# Maximum atomic spin moment and band gap on the k-point mesh of crystals of space group Imma

For 18 crystals of space group Imma, the maximum atomic spin moment and band gap on the k-point mesh were calculated with r2SCAN using VASP. The results are given in the table. All crystal structures were relaxed beforehand with PBE+U. Zero stands for any gap under 0.1 eV.

```
crystal     max. spin moment of an atom (μB)  gap on the k-point mesh (eV)
VInCu2F7                                 2.6                          0.00
CsScMnF6                                 4.6                          3.39
Na2VNiO4                                 1.6                          0.71
NaSrFe2F7                                3.7                          1.07
MnNiAgO4                                 3.0                          0.00
FeCo3Si2O8                               3.7                          0.47
AlGaFeO4                                 3.6                          0.13
Na2MgCoF7                                3.2                          1.17
Na2VMnF7                                 4.6                          0.58
AlTl2NiF7                                1.8                          3.17
Ba2ScFeO5                                3.8                          2.23
CsVNiF6                                  1.8                          0.90
MnCu2O4                                  3.7                          0.00
KFeRuF6                                  3.9                          0.00
GaNiAg2F7                                1.8                          1.83
KMnNiF6                                  3.8                          0.94
CsAlCoF6                                 2.8                          1.68
LiCoPbO4                                 0.0                          1.26
```

Grouping the table by whether the crystals contain caesium gives a mean band gap on the k-point mesh of 1.99 eV for those 3 crystals and 0.90 eV for the others. In this set of crystals, the band gap on the k-point mesh does not follow the maximum atomic spin moment in any clear way.